### Exercise: comparing work function and density of states near the Fermi level across films with (110) faces

Using RPBE as implemented in PySCF 2.15.1, the work function and density of states near the Fermi level were calculated for 7 films with (110) faces. The results are shown below. The structures were not relaxed with the same method: that step was done earlier with PBEsol.

```json
[
  {"crystal": "Li(110)", "crystal structure": "–", "film": "10 Å, Li at the surface", "work function (eV)": 3.5, "DOS within 0.2 eV of the Fermi level (states/eV per atom)": 0.5},
  {"crystal": "La(110)", "crystal structure": "fcc", "film": "10.9 Å", "work function (eV)": 2.7, "DOS within 0.2 eV of the Fermi level (states/eV per atom)": 1.4},
  {"crystal": "Ta(110)", "crystal structure": "bcc", "film": "13.9 Å", "work function (eV)": 4.8, "DOS within 0.2 eV of the Fermi level (states/eV per atom)": 1.2},
  {"crystal": "TaNb(110)", "crystal structure": "CsCl type", "film": "11.6 Å", "work function (eV)": 4.7, "DOS within 0.2 eV of the Fermi level (states/eV per atom)": 1.3},
  {"crystal": "LiPb(110)", "crystal structure": "–", "film": "10 Å, Pb at the surface", "work function (eV)": 4.2, "DOS within 0.2 eV of the Fermi level (states/eV per atom)": 0.5},
  {"crystal": "W(110)", "crystal structure": "bcc", "film": "13.4 Å", "work function (eV)": 4.8, "DOS within 0.2 eV of the Fermi level (states/eV per atom)": 0.6},
  {"crystal": "Sn(110)", "crystal structure": "I4_1/amd", "film": "10.3 Å", "work function (eV)": 4.1, "DOS within 0.2 eV of the Fermi level (states/eV per atom)": 0.5}
]
```

Comparing the work function and the density of states near the Fermi level column, we find no clear trend between them.